The table gives calculated values for 7 crystals of space group C222 that contain germanium. It shows the lattice parameter b, lattice parameter c and volume per atom. We used r2SCAN+SOC in the unnamed code for all of them.

| crystal | b (Å) | c (Å) | volume per atom (Å³) |
|---|---|---|---|
| TaV2Ge6 | 8.38 | 6.624 | 15.005 |
| Ti2VGe6 | 8.45 | 6.706 | 15.298 |
| TaW2Ge6 | 8.42 | 6.711 | 15.385 |
| TaNb2Ge6 | 8.62 | 6.764 | 16.111 |
| Ti2TaGe6 | 8.52 | 6.776 | 15.819 |
| Ti2NbGe6 | 8.54 | 6.785 | 15.889 |
| Zr2TaGe6 | 8.83 | 6.962 | 17.314 |

The largest volume per atom belongs to Zr2TaGe6, with 17.314 Å³. The smallest volume per atom belongs to TaV2Ge6, with 15.005 Å³. Crystals with a larger volume per atom mostly have a larger lattice parameter b as well. This is a trend, not a strict rule. TaW2Ge6 and Ti2VGe6 go against this trend. The volume per atom of TaW2Ge6 is larger (15.385 Å³ against 15.298 Å³). But its lattice parameter b is smaller (8.42 Å against 8.45 Å).